This table holds formation energy, elastic constant C11 and elastic constant C44 for 6 crystals with the fluorite structure that contain fluorine. The values come from PBE calculations in VASP 6.6.1.

| crystal | formation energy (eV/atom) | C11 (GPa) | C44 (GPa) |
|---|---|---|---|
| BaF2 | −3.87 | 88.2 | 23.42 |
| PbF2 | −2.39 | 103.3 | 20.59 |
| SrF2 | −3.94 | 116.0 | 28.42 |
| CaF2 | −3.93 | 154.1 | 29.30 |
| CdF2 | −2.18 | 163.7 | 17.54 |
| MgF2 | −3.39 | 271.3 | 8.04 |

The highest formation energy belongs to CdF2, the lowest to SrF2. Crystals with a higher formation energy mostly have a lower elastic constant C44. PbF2 runs against this: its formation energy is higher than that of MgF2 (−2.39 eV/atom against −3.39 eV/atom), but its elastic constant C44 is higher (20.59 GPa against 8.04 GPa).